### Worked example: net spin moments per atom of crystals that contain oxygen

Here we look at 20 crystals that contain oxygen. Their net spin moments per atom, given in the table, come from calculations with PW91 carried out in FLEUR. The crystal structures used here had been relaxed beforehand with another method, PBE. The mean atomic mass is simply obtained from the formula of each crystal, not from the calculations.

| crystal | structure | mean atomic mass (u) | net moment per atom (μB) |
|---|---|---|---|
| RuBiO3 | cubic perovskite | 71.61 | 0.19 |
| LaGdO3 | P3m1 | 68.83 | 1.40 |
| IrMoO4 | Cmmm | 58.69 | 0.16 |
| Sr2RuSnO6 | Fm-3m | 49.10 | 0.20 |
| LiLa2RuO6 | P2_1/c | 48.18 | 0.30 |
| SrRuO3 | cubic perovskite | 47.34 | 0.39 |
| GdAlO3 | R-3c | 46.45 | 1.40 |
| ZnCoO2 | R-3m | 39.08 | 0.75 |
| MnCu6O8 | R-3m | 37.61 | 0.19 |
| MnCoO2 | I4_1/amd | 36.47 | 1.72 |
| MnNiO2 | I4_1/amd | 36.41 | 1.55 |
| FeO | R-3m | 35.92 | 0.00 |
| MnFeO2 | I4_1/amd | 35.70 | 2.14 |
| MnNi6O8 | R-3m | 35.67 | 0.20 |
| CaCoO2 | P4/mmm | 32.75 | 0.46 |
| TiFeO3 | R3c | 30.34 | 0.80 |
| V2O3 | R-3c | 29.98 | 0.45 |
| VO2 | rutile | 27.65 | 0.33 |
| VO2 | P4_2/mnm | 27.65 | 0.33 |
| Li3NbFe3O8 | R-3m | 27.28 | 0.93 |

The mean atomic mass does not follow the net spin moment per atom in any obvious way here. Of all the crystals in the table, MnFeO2 has the largest net spin moment per atom, 2.14 μB, and FeO the smallest, 0.00 μB. If we split the table, the 5 crystals that contain manganese come to a mean net spin moment per atom of 1.16 μB, and the remaining ones to 0.54 μB.